For 7 crystals with the cubic perovskite structure that contain oxygen, I computed the band gap, volume per atom, electronic permittivity and density with the unnamed plane-wave code at the r2SCAN+D3(BJ) level, and the results are collected in the following table.

```
crystal  band gap (eV)  volume per atom (Å³)  electronic relative permittivity  density (g/cm³)
MgTiO3           2.515                  10.9                             5.539            3.647
SrTiO3           2.282                  11.8                             5.625            5.157
SrSiO3           3.922                   9.7                             3.663            5.609
LiTaO3           2.874                  12.1                             4.675            6.490
KTaO3            2.644                  12.6                             4.900            7.055
RbTaO3           2.534                  13.0                             5.142            8.017
TaAgO3           2.394                  12.3                             5.772            9.088
```

Where one crystal has a higher density than another, its volume per atom is in most cases larger too. The tendency does not hold for SrSiO3 and MgTiO3. The density is 5.609 g/cm³ for SrSiO3 and 3.647 g/cm³ for MgTiO3, so it is higher for SrSiO3, whereas the volume per atom of SrSiO3 (9.7 Å³) is smaller than that of MgTiO3 (10.9 Å³). To obtain the density, I divide the mean atomic mass by the volume per atom. For masses in u and volumes in Å³, a factor of 1.6605 converts the result to g/cm³. Of the crystals in the table, RbTaO3 has the largest volume per atom (13.0 Å³) and SrSiO3 the smallest (9.7 Å³).